The formation energy and mean nearest-neighbour distance of crystals of two elements from calculation

The table that follows gives calculated values of formation energy and mean nearest-neighbour distance for 6 crystals of two elements. All calculations were run in UPET with PET-OMat-S.

| crystal | structure | formation energy (eV/atom) | mean nearest-neighbour distance (Å) |
|---|---|---|---|
| Ti3Pd5 | P4/mmm | -0.6251 | 2.6772 |
| MgSe | R3m | -1.2527 | 2.5957 |
| Al4Ag | I4/mmm | -0.0148 | 2.8401 |
| Al3Ag | Cmmm | -0.0027 | 2.8684 |
| MnPd | P-3m1 | 0.0031 | 2.4982 |
| TiAl2 | I4_1/amd | -0.4418 | 2.7370 |

No clear relation between mean nearest-neighbour distance and formation energy emerges from this table.